### Calculated formation energy, shear modulus, elastic constant C13 and elastic constant C11 for crystals of four elements

The table lists the formation energy, shear modulus, elastic constant C13 and elastic constant C11 of 7 crystals of four elements, calculated with SevenNet-0 in SevenNet 0.13.0.

| crystal | structure | formation energy (eV/atom) | shear modulus (GPa) | C13 (GPa) | C11 (GPa) |
|---|---|---|---|---|---|
| Mg2Al3GaO8 | R-3m | -2.801 | 83.00 | 96 | 311.91 |
| TaInSi2O8 | I-4m2 | -2.491 | 81.91 | 152 | 374.56 |
| Sr2HfPbO6 | P4/mmm | -2.520 | 71.62 | 63 | 225.76 |
| La2Cu2PbO6 | I4/mmm | -1.945 | 35.74 | 87 | 216.62 |
| La2PdPtBi2 | R3m | -1.019 | 23.44 | 57 | 98.73 |
| BaAuSi2Ge | I4mm | -0.390 | 12.83 | 52 | 86.29 |
| AlGaIn2Se6 | P-6m2 | -0.501 | 6.03 | 40 | 63.13 |

Where the elastic constant C11 is higher, the elastic constant C13 is usually higher too. Sr2HfPbO6 and La2Cu2PbO6 run against this tendency: Sr2HfPbO6 has the higher elastic constant C11 (225.76 GPa against 216.62 GPa), yet its elastic constant C13 is lower, 63 GPa against 87 GPa.